**Calculated band gap, mean nearest-neighbour distance and maximum atomic spin moment for crystals of four elements**

Calculations with HISS, run in the unnamed code, gave the band gap, mean nearest-neighbour distance and maximum atomic spin moment of 8 crystals of four elements, which are listed in the table. No calculation was needed for the mean atomic mass, which followed from the formula.

| crystal | structure | mean atomic mass (u) | band gap (eV) | mean nearest-neighbour distance (Å) | max. spin moment of an atom (μB) |
|---|---|---|---|---|---|
| GdYSc2O6 | Pmn2_1 | 43 | 7.196 | 2.115 | 6.9 |
| HfVSn2O8 | Immm | 50 | 4.068 | 1.976 | 0.9 |
| Mg2ZnNiO4 | Pm | 30 | 3.353 | 1.962 | 1.7 |
| Ba2TaFeO6 | Fm-3m | 61 | 3.822 | 2.166 | 4.3 |
| KNaMnCl6 | P312 | 37 | 2.862 | 2.431 | 3.3 |
| ZrTiV2O8 | P1 | 31 | 3.489 | 1.835 | 0.8 |
| Gd4BiSbO4 | P4/mmm | 102 | 0.000 | 2.510 | 6.9 |
| Mg4ZnNi3O8 | P-6m2 | 29 | 3.726 | 2.005 | 1.8 |

Across the table, the mean nearest-neighbour distance was generally larger for crystals whose maximum atomic spin moment was larger. Comparing GdYSc2O6 with KNaMnCl6 went against the tendency: the maximum atomic spin moment of GdYSc2O6 was larger (6.9 μB against 3.3 μB), yet its mean nearest-neighbour distance was smaller (2.115 Å against 2.431 Å).